Here are calculated substitution energy and change in volume per atom for 20 point defects in crystals that contain selenium. The calculations were done with r2SCAN+rVV10 in the unnamed plane-wave code.

```
crystal,crystal structure,defect,substitution energy (eV),change in volume (%)
Mo3Se4,R-3,"Ti-doped, cell of 28 atoms",-1.560,1.05
W3MoTe4Se4,Pm,"Ta-doped, cell of 24 atoms",-0.845,-0.69
Ta2MoTe2Se4,P3m1,"Cl-doped, cell of 36 atoms",-0.786,-2.35
Cu2ZnSnSe4,I-42m,"Mn-doped, cell of 32 atoms",-0.522,1.95
GeSe,Pnma,"Cd-doped, cell of 32 atoms",-0.321,0.21
PdSeS,P2_1/c,"Sb-doped, cell of 24 atoms",0.192,-2.43
SrYCuSe3,Cmcm,"Mn-doped, cell of 36 atoms",0.387,0.56
PtSe2,CdI2 type,"Ru-doped, cell of 27 atoms",0.528,-3.49
Mo4Te4Se3S,P3m1,"As-doped, cell of 36 atoms",0.579,-1.39
CuBSe2,I-42d,"Cl-doped, cell of 32 atoms",0.847,1.16
Hf2Te3Se,P3m1,"As-doped, cell of 24 atoms",0.864,0.72
ScZrAgSe4,Imma,"Te-doped, cell of 56 atoms",0.900,0.66
MgPbTeSe,R3m,"Ga-doped, cell of 28 atoms",0.989,-1.49
TaW3Te4Se4,P3m1,"Sb-doped, cell of 36 atoms",1.263,-0.39
W2Mo2Te5Se2S,Cm,"Sb-doped, cell of 24 atoms",1.277,-0.22
InCuSe2,I-42d,"Sn-doped, cell of 32 atoms",1.278,0.78
Ga3Se2S,P3m1,"As-doped, cell of 36 atoms",1.738,-0.82
Mo2TeSeS2,P3m1,"Bi-doped, cell of 36 atoms",2.199,1.05
WSe2,P6_3/mmc,"Fe-doped, cell of 24 atoms",2.316,-0.07
InSe,R3m,"Cu-doped, cell of 28 atoms",3.596,-4.75
```

Substitution energy does not follow change in volume per atom in any obvious way in these data. Change in volume per atom ranges from -4.75 % for Cu-doped InSe up to 1.95 % for Mn-doped Cu2ZnSnSe4. The 4 crystals that contain copper have a mean change in volume per atom of 1.11 %. The others average -0.90 %. I treat the defects as neutral, with energies given for atoms exchanged with the pure elements.